## Calculated band gap and formation energy for crystals that contain aluminium

ABINIT 10.8.3 was used to calculate the band gap and formation energy of 8 crystals that contain aluminium with LDA, and the results were entered in the table. As is usual with LDA, the calculated band gaps were expected to be smaller than measured values.

| crystal | band gap (eV) | formation energy (eV/atom) |
|---|---|---|
| BeAl (R-3m) | 0.00 | 0.2741 |
| AlBiO3 (R3c) | 2.78 | −2.4619 |
| Al2SbP (R3m) | 0.44 | −0.2998 |
| AlCuTe2 (I-42d) | 1.17 | −0.2958 |
| ZrAlPd2 (Heusler) | 0.00 | −0.8307 |
| Al2O3 (R3m) | 4.34 | −3.3579 |
| ScAl2InO6 (R3) | 3.57 | −3.1453 |
| Al2NiCu (R3m) | 0.00 | −0.1145 |

The crystals with the larger band gap generally had the lower formation energy. Not every crystal followed this tendency. AlCuTe2, with a band gap of 1.17 eV, had a larger band gap than ZrAlPd2 (0.00 eV), yet its formation energy of −0.2958 eV/atom was higher than the −0.8307 eV/atom of ZrAlPd2.